This table gathers calculated values of band gaps for 14 crystals that contain indium. The calculations used HSE06 and were run in VASP. Before the calculations, the structures were relaxed using PBEsol. Mean atomic masses are taken from the chemical formulas rather than from the calculations.

```
crystal       structure  mean atomic mass (u)  band gap (eV)
In2BAs3            P3m1                  77.5           0.00
Ga2InSb2P          P3m1                  88.1           0.69
YInCu2O4           C2/m                  49.4           2.53
YSc2InN4           P4mm                  43.7           1.42
ScAl2InN4            Pm                  33.7           3.45
Al2InAs2N         I-4m2                  55.4           0.42
InBiS2            P-6m2                  97.0           0.00
Al2InSbAs2         Imm2                  73.4           1.40
In2CdO4            Imma                  58.0           1.63
Al4Ga5InSb10         Pm                  89.4           0.93
GaIn2P3           I-4m2                  65.4           1.70
GaInN2               Cm                  53.1           1.74
La4ScIn3O12         P-1                  56.9           5.06
In2BiSb            Pmm2                 140.1           0.00
```

On average, the band gap is 3.31 eV for the 3 crystals that contain scandium and 1.00 eV for the others. Crystals with a larger band gap tend to have a lower mean atomic mass. For La4ScIn3O12 and YSc2InN4 the pattern is reversed: La4ScIn3O12 leads in band gap (5.06 eV against 1.42 eV), yet its mean atomic mass is higher (56.9 u against 43.7 u).